## A table of band gap, elastic constant C44 and bulk modulus for crystals that contain germanium

The values in the table are the band gap, elastic constant C44 and bulk modulus of 8 crystals that contain germanium, each calculated with rev-vdW-DF2 in VASP.

| crystal | structure | band gap (eV) | C44 (GPa) | bulk modulus (GPa) |
|---|---|---|---|---|
| GeIBr | P3m1 | 2.0 | 7 | 18.3 |
| GeH | P-3m1 | 0.7 | 8 | 21.2 |
| HgGeSe | P3m1 | 0.0 | 11 | 19.0 |
| AlGePS | P3m1 | 0.8 | 11 | 36.1 |
| GeSe | P6_3mc | 0.0 | 13 | 30.9 |
| GeS2 | P4_2/nmc | 1.0 | 14 | 32.5 |
| GeSe | rock salt | 0.0 | 29 | 59.5 |
| CoGe | P2_13 | 0.0 | 87 | 161.2 |

At one end of the range was CoGe, with a bulk modulus of 161.2 GPa. At the other was GeIBr, with 18.3 GPa. Where the elastic constant C44 was higher, the bulk modulus was usually higher too. The tendency did not hold for GeSe (P6_3mc) and AlGePS. Although GeSe (P6_3mc) had the higher elastic constant C44, 13 GPa against 11 GPa, its bulk modulus was lower (30.9 GPa against 36.1 GPa).